**A survey of outward shift of the neighbours and maximum shift of a host atom in aluminium vacancies in crystals that contain aluminium**

Listed below are 17 aluminium vacancies in crystals that contain aluminium together with their outward shift of the neighbours and maximum shift of a host atom, as calculated with PBE in the unnamed code.

```
crystal,crystal structure,defect,mean outward shift of neighbours (Å),max. shift of a host atom (Å)
Al,fcc,"Al vacancy, cell of 26 atoms",-0.035,0.0
Al6GaAs2P5,R3m,"Al vacancy (site 3 of 6), cell of 41 atoms",0.006,0.1
TiAl2Co3,Pmma,"Al vacancy (site 1 of 2), cell of 23 atoms",-0.005,0.1
Zn2Al5,C2/m,"Al vacancy (next to 10 Al and 2 Zn), cell of 34 atoms",-0.054,0.1
Al2Os,I4/mmm,"Al vacancy, −1.6% biaxial strain in the (001) plane, cell of 26 atoms",-0.018,0.2
VAl3,I4/mmm,"Al vacancy (site 2 of 2), cell of 35 atoms",-0.056,0.2
AlFe3,Fm-3m,"Al vacancy, cell of 31 atoms",-0.208,0.2
La2AlFeO6,R-3,"Al vacancy, cell of 39 atoms",0.210,0.2
ZnAl6SiN8,Pm,"Al vacancy (site 1 of 4), cell of 31 atoms",0.220,0.3
Al5AsP4,R3m,"Al vacancy (site 2 of 5), cell of 69 atoms",-0.205,0.3
TaAlN2O,Cc,"Al vacancy, cell of 39 atoms",0.235,0.4
Al2BiAs,P3m1,"Al vacancy (next to 1 As and 3 Bi), cell of 35 atoms",-0.357,0.4
AlFe2BiO6,R3,"Al vacancy, cell of 39 atoms",0.294,0.4
AlInAs2,Ima2,"Al vacancy (site 2 of 2), cell of 31 atoms",-0.182,0.5
AlCuSiSe4,I-4,"Al vacancy, cell of 34 atoms",-0.397,0.6
ZnAl2Se4,I-4,"Al vacancy (site 1 of 2), cell of 34 atoms",-0.436,0.9
Al2GaP3,Cm,"Al vacancy (site 4 of 4), cell of 23 atoms",0.296,0.9
```

The outward shift of the neighbours spans a range from -0.436 Å for the Al vacancy in ZnAl2Se4 to 0.296 Å for the Al vacancy in Al2GaP3. No clear connection between the outward shift of the neighbours and the maximum shift of a host atom emerges from these data. The Al vacancy in AlFe2BiO6 and the Al vacancy in Al2GaP3 have almost equal outward shift of the neighbours, 0.294 Å and 0.296 Å, yet their maximum shift of a host atom is quite different: 0.4 Å for the first and 0.9 Å for the second.